Let us work through a set of 9 crystals that contain ruthenium. Their mean nearest-neighbour distance and formation energy were calculated with SIESTA at the LDA level and are listed below. The mean atomic mass listed here follows from the formula and does not depend on the calculations.

| crystal | structure | mean nearest-neighbour distance (Å) | mean atomic mass (u) | formation energy (eV/atom) |
|---|---|---|---|---|
| AlRu2Mo | Heusler | 2.611 | 81.3 | −0.2988 |
| RuGe2 | Cmce | 2.513 | 82.1 | −0.0934 |
| ScRuP | P-62m | 2.496 | 59.0 | −1.3174 |
| NiCuRu | P3m1 | 2.475 | 74.4 | 0.1898 |
| Ru3Mo3SiGe2 | P-6 | 2.450 | 84.9 | −0.1173 |
| Ta3Ru3P2 | Pm | 2.425 | 113.5 | −0.3583 |
| Ni3RuSi8 | P4/mmm | 2.326 | 41.8 | −0.4493 |
| Ba3CaRu2O9 | P-3m1 | 2.123 | 53.2 | −2.5865 |
| TiRuBi2O6 | R3 | 2.050 | 66.3 | −1.9667 |

Of all the crystals listed, NiCuRu has the highest formation energy, 0.1898 eV/atom, while Ba3CaRu2O9 has the lowest, −2.5865 eV/atom. As a rule, mean nearest-neighbour distance and formation energy move together in this table. A larger mean nearest-neighbour distance tends to come with a higher formation energy, though not in every case. A departure from this is found for AlRu2Mo and NiCuRu. Although the mean nearest-neighbour distance of AlRu2Mo is larger (2.611 Å versus 2.475 Å), its formation energy is lower (−0.2988 eV/atom versus 0.1898 eV/atom). RuGe2 and ScRuP are close in mean nearest-neighbour distance (2.513 Å and 2.496 Å) and still differ clearly in formation energy (−0.0934 eV/atom and −1.3174 eV/atom).